Listed below are elastic constant C44, minimum direct gap and bulk modulus of 11 crystals that contain lithium. Every value was calculated with PBE using VASP.

| crystal | structure | C44 (GPa) | minimum direct gap (eV) | bulk modulus (GPa) |
|---|---|---|---|---|
| LiScCoH5 | P4/nmm | 29.09 | 0.20 | 48.90 |
| SrLi3InTe4 | P-43m | 7.01 | 0.96 | 26.77 |
| Li3As | P6/mmm | 2.06 | 1.22 | 25.71 |
| Li3N | P6/mmm | 17.71 | 1.27 | 54.10 |
| LiBeBi | P6_3/mmc | 8.40 | 1.31 | 33.58 |
| LiLaTi2O6 | P4/mmm | 67.68 | 2.20 | 178.75 |
| Li6CdO4 | P4_2/nmc | 20.67 | 2.76 | 78.60 |
| Li2LuInO4 | I-4m2 | 69.06 | 2.88 | 92.29 |
| Li2TaAsO6 | R-3 | 134.30 | 3.05 | 162.80 |
| Li2Te | antifluorite | 20.97 | 3.15 | 26.19 |
| Na3LiCl4 | P-43m | 6.53 | 4.98 | 18.49 |

- As a rule, a higher elastic constant C44 goes with a higher bulk modulus in this table.
- Compare LiScCoH5 with Li6CdO4: LiScCoH5 has the higher elastic constant C44, 29.09 GPa against 20.67 GPa, and still its bulk modulus (48.90 GPa) is lower than that of Li6CdO4 (78.60 GPa).
- Taking the 4 crystals that contain oxygen as one group, their mean bulk modulus is 128.11 GPa, against 33.39 GPa for the rest.

Not all of these crystals are known to exist outside calculations. Results of this kind do not show which ones can be made.